Below are 14 crystals of four elements with their effective electron mass, elastic constant C11, density and longitudinal speed of sound. The values were calculated with PBE, using VASP.

<table>
<tr><th>crystal</th><th>electron mass (mₑ)</th><th>C11 (GPa)</th><th>density (g/cm³)</th><th>longitudinal speed of sound (km/s)</th></tr>
<tr><td>MgPbTeSe (R3m)</td><td>0.227</td><td>75.06</td><td>6.459</td><td>3.444</td></tr>
<tr><td>BeCd2TeSe2 (P3m1)</td><td>0.100</td><td>73.20</td><td>5.253</td><td>3.734</td></tr>
<tr><td>MgZnCd2Se4 (I-4)</td><td>0.106</td><td>61.89</td><td>4.777</td><td>3.863</td></tr>
<tr><td>Zn4Te2SeS (P3m1)</td><td>0.095</td><td>82.66</td><td>5.080</td><td>4.024</td></tr>
<tr><td>NaScPBr (R3m)</td><td>1.586</td><td>77.12</td><td>3.114</td><td>4.429</td></tr>
<tr><td>Zn2BeHgS4 (P3m1)</td><td>0.172</td><td>97.02</td><td>4.813</td><td>4.664</td></tr>
<tr><td>TaPbAsO6 (P312)</td><td>0.524</td><td>224.66</td><td>7.258</td><td>4.675</td></tr>
<tr><td>Fe2SnPbO6 (R3)</td><td>1.030</td><td>219.48</td><td>7.150</td><td>4.947</td></tr>
<tr><td>Ba2Sn3PbO9 (P4/mmm)</td><td>0.185</td><td>250.87</td><td>7.543</td><td>5.762</td></tr>
<tr><td>Sc2ZnN2F2 (F-43m)</td><td>0.239</td><td>130.34</td><td>3.918</td><td>6.130</td></tr>
<tr><td>BaSrHf2O6 (P4/mmm)</td><td>0.481</td><td>325.35</td><td>7.764</td><td>6.154</td></tr>
<tr><td>Hf2SiSnO8 (I-4m2)</td><td>0.540</td><td>272.73</td><td>7.183</td><td>6.225</td></tr>
<tr><td>AlB2SbP2 (P3m1)</td><td>0.365</td><td>195.73</td><td>3.777</td><td>7.147</td></tr>
<tr><td>BaSr2Ti3O9 (P-3m1)</td><td>0.585</td><td>313.67</td><td>5.297</td><td>7.635</td></tr>
</table>

The longitudinal speed of sound is highest for BaSr2Ti3O9 (7.635 km/s) and lowest for MgPbTeSe (3.444 km/s). On the whole, the longitudinal speed of sound is higher where the elastic constant C11 is higher.

TaPbAsO6 and Sc2ZnN2F2 go against this. The elastic constant C11 of TaPbAsO6 is higher (224.66 GPa against 130.34 GPa), but its longitudinal speed of sound is lower (4.675 km/s against 6.130 km/s). A further exception is Ba2Sn3PbO9 compared with AlB2SbP2. Ba2Sn3PbO9 has the higher elastic constant C11 (250.87 GPa versus 195.73 GPa), while its longitudinal speed of sound of 5.762 km/s is lower than that of AlB2SbP2, which is 7.147 km/s. Of the crystals, 4 contain selenium. Their mean longitudinal speed of sound is 3.766 km/s, that of the others 5.777 km/s. The calculations do not establish that all of these crystals can be made. A few of them exist only on paper.